**Calculated band gaps of crystals of space group Cmcm**

This table brings together the band gaps of 15 crystals of space group Cmcm. The numbers come from calculations with HSE06@PBE in GPAW. Structural relaxation was done in a separate step with PBEsol, ahead of these calculations. The mean atomic mass listed for each crystal is fixed by its formula and is not an outcome of the calculations.

| crystal | band gap (eV) | mean atomic mass (u) |
|---|---|---|
| NaH2IO2 | 3.48 | 31 |
| Cs2PbO3 | 2.97 | 87 |
| CaAgPO4 | 3.74 | 35 |
| Sb2O5 | 1.89 | 46 |
| ZnGe2O5 | 3.28 | 36 |
| La3ReO8 | 3.40 | 61 |
| ZnSi2O5 | 5.62 | 25 |
| InCl | 1.22 | 75 |
| Ga2O3 | 3.06 | 37 |
| MgAgPO4 | 3.68 | 32 |
| Nb2O5 | 4.61 | 38 |
| NaNbO3 | 3.62 | 33 |
| InI | 1.30 | 121 |
| Li2TeO4 | 3.83 | 29 |
| PbZrO3 | 3.08 | 69 |

ZnSi2O5 stands out with the largest band gap in the table (5.62 eV), and InCl has the smallest band gap (1.22 eV). As a rule, though not without exceptions, a crystal with a higher mean atomic mass in this table has a smaller band gap. An exception to this trend shows up with Nb2O5 and NaH2IO2. Although Nb2O5 has the higher mean atomic mass of the two (38 u against 31 u), its band gap is larger, at 4.61 eV against 3.48 eV. The same happens with La3ReO8 and Ga2O3. Although La3ReO8 has the higher mean atomic mass of the two (61 u versus 37 u), its band gap is larger, with 3.40 eV for La3ReO8 against 3.06 eV for Ga2O3.